Surface energy, work function and maximum atomic spin moment in a set of films with (100) faces that contain tin

For this report, the surface energy, work function and maximum atomic spin moment of 8 films with (100) faces that contain tin were calculated with PBEsol using VASP, and the results are collected in the following table.

| crystal | crystal structure | film | surface energy (J/m²) | work function (eV) | max. spin moment of an atom (μB) |
|---|---|---|---|---|---|
| ThCo2Sn2(100) | P4/nmm | 8.8 Å | 1.18 | 4.22 | 0.0 |
| CuSnO2(100) | I4mm | 5.8 Å | 0.59 | 4.93 | 0.0 |
| Tl2NiSnTe4(100) | I-42m | 8.4 Å | 0.26 | 4.74 | 0.8 |
| VSnO4(100) | Cmmm | 9.7 Å | 1.20 | 6.73 | 1.1 |
| VRh2Sn(100) | I4/mmm | 8.0 Å | 2.12 | 4.39 | 1.8 |
| CrSnO4(100) | Cmmm | 9.8 Å | 1.24 | 7.08 | 2.2 |
| Mn2FeSn(100) | Ama2 | 6.3 Å | 1.91 | 4.50 | 3.2 |
| Mn2CuSn(100) | Ama2 | 6.4 Å | 1.43 | 4.46 | 3.3 |

The maximum atomic spin moment and the surface energy appear to be linked, since a larger maximum atomic spin moment generally comes with a higher surface energy in this set. An example that breaks the trend is Mn2CuSn(100), whose maximum atomic spin moment of 3.3 μB is larger than the 1.8 μB of VRh2Sn(100), but whose surface energy of 1.43 J/m² is lower than the 2.12 J/m² of VRh2Sn(100).